GPAW was used with PBE for all entries. The table holds lattice parameter a and formation energy. It covers 7 crystals of the Cu3Au type that contain iridium.

```
crystal  a (Å)  formation energy (eV/atom)
HfIr3    3.965                       -0.76
ZrIr3    3.971                       -0.73
TaIr3    3.920                       -0.67
NbIr3    3.916                       -0.61
Ir3Si    3.827                       -0.13
NiIr3    3.804                        0.10
Pd3Ir    3.915                        0.15
```

The top value of the formation energy belongs to Pd3Ir: 0.15 eV/atom. The bottom value belongs to HfIr3: -0.76 eV/atom. There is an inverse trend here. Where the lattice parameter a is larger, the formation energy is mostly lower.

An exception is ZrIr3 compared with HfIr3. Its lattice parameter a is larger: 3.971 Å versus 3.965 Å. Its formation energy is higher: -0.73 eV/atom versus -0.76 eV/atom. NbIr3 and Pd3Ir have nearly the same lattice parameter a: 3.916 Å and 3.915 Å. Their formation energy differs clearly: -0.61 eV/atom and 0.15 eV/atom.